This entry collects 10 films with (110) faces. For each one I list the surface energy and mean nearest-neighbour distance, calculated in LAMMPS at the MEAM level.

```
crystal     crystal structure    film  surface energy (J/m²)  mean nearest-neighbour distance (Å)
Li(110)                   fcc  10.7 Å                   0.43                                3.039
Cu3Pt(110)               Pmmm   6.5 Å                   1.40                                2.526
NiCu5(110)               C2/m   9.8 Å                   1.47                                2.496
Ni3Pd(110)               Pmmm   8.3 Å                   1.50                                2.507
FePd3(110)               Pmmm   4.5 Å                   1.65                                2.659
NiPd(110)              P4/mmm   5.6 Å                   1.72                                2.585
MnCo3(110)             P4/mmm   3.9 Å                   1.72                                2.373
AlCo(110)           CsCl type  14.1 Å                   1.77                                2.430
AlPt(110)               P2_13  10.3 Å                   1.89                                2.541
Nb(110)                   bcc  11.7 Å                   2.27                                2.729
```

The mean nearest-neighbour distance runs from 2.373 Å for MnCo3(110) up to 3.039 Å for Li(110). There is no clear trend linking the surface energy to the mean nearest-neighbour distance across these rows.